Maximum shift of a host atom and density of states near the Fermi level for a set of point defects in crystals that contain sulfur

For 10 point defects in crystals that contain sulfur we calculated the maximum shift of a host atom and density of states near the Fermi level with rev-vdW-DF2, using VASP 6.6.1, and collected the results in the table below.

```
crystal    crystal structure                                             defect  max. shift of a host atom (Å)  DOS within 0.4 eV of the Fermi level (states/eV per atom)
NbW2MoS8                Pmm2          S vacancy (site 3 of 4), cell of 23 atoms                           0.07                                                       0.21
PtSeS                   P3m1                  Se interstitial, cell of 37 atoms                           1.37                                                       0.24
Ta2PdS6                 C2/m                   H interstitial, cell of 28 atoms                           0.11                                                       0.17
Sn2TeS3                 P3m1  Te-on-Sn antisite (next to 6 S), cell of 24 atoms                           0.08                                                       0.30
Hf2Te2SeS               P3m1         Hf vacancy (3-fold site), cell of 23 atoms                           0.69                                                       0.24
ReMoSn2S8               Pmm2  Re-on-Sn antisite (site 1 of 2), cell of 24 atoms                           0.35                                                       0.30
TiWMoS6                 P3m1                        W vacancy, cell of 35 atoms                           0.09                                                       0.40
TaWTeS3                 P3m1                 Te-on-W antisite, cell of 24 atoms                           0.29                                                       0.51
Nb2WMoS8                Pmm2         Nb vacancy (site 2 of 2), cell of 23 atoms                           0.07                                                       0.30
NbWTe2S2               P-6m2                 W-on-Te antisite, cell of 24 atoms                           0.07                                                       0.35
```

We see no clear connection between the density of states near the Fermi level and the maximum shift of a host atom of these crystals. The mean maximum shift of a host atom is 0.12 Å among the 5 crystals that contain tungsten and 0.52 Å among the others.